The table below collects the calculated minimum optical phonon frequency, volume per atom and maximum zone-centre phonon frequency without LO shift of 6 crystals that contain gallium, obtained with PBE in VASP.

| crystal | structure | min. optical phonon at Γ (cm⁻¹) | volume per atom (Å³) | max. phonon at Γ, no LO shift (cm⁻¹) |
|---|---|---|---|---|
| GaIn3SbAs3 | Pm | 28.68 | 29.74 | 220.1 |
| ScGa2InSe6 | P-3m1 | 16.02 | 25.69 | 234.8 |
| AlGa2In3Sb6 | P31m | 35.05 | 33.25 | 279.5 |
| LiGaSe2 | R3m | 53.14 | 24.13 | 400.0 |
| GaAlN2 | P4/mmm | 215.47 | 9.12 | 625.5 |
| Al2GaN3 | Immm | 182.61 | 8.88 | 629.8 |

Between Al2GaN3 and AlGa2In3Sb6 lies the full spread in volume per atom, from 8.88 Å³ to 33.25 Å³. Broadly, the maximum zone-centre phonon frequency without LO shift and the volume per atom move in opposite directions, with some exceptions. For AlGa2In3Sb6, the maximum zone-centre phonon frequency without LO shift of 279.5 cm⁻¹ exceeds the 220.1 cm⁻¹ of GaIn3SbAs3, yet its volume per atom is larger, 33.25 Å³ against 29.74 Å³, contrary to the trend. For the 3 crystals that contain indium, the volume per atom averages 29.56 Å³, whereas the other crystals average 14.04 Å³.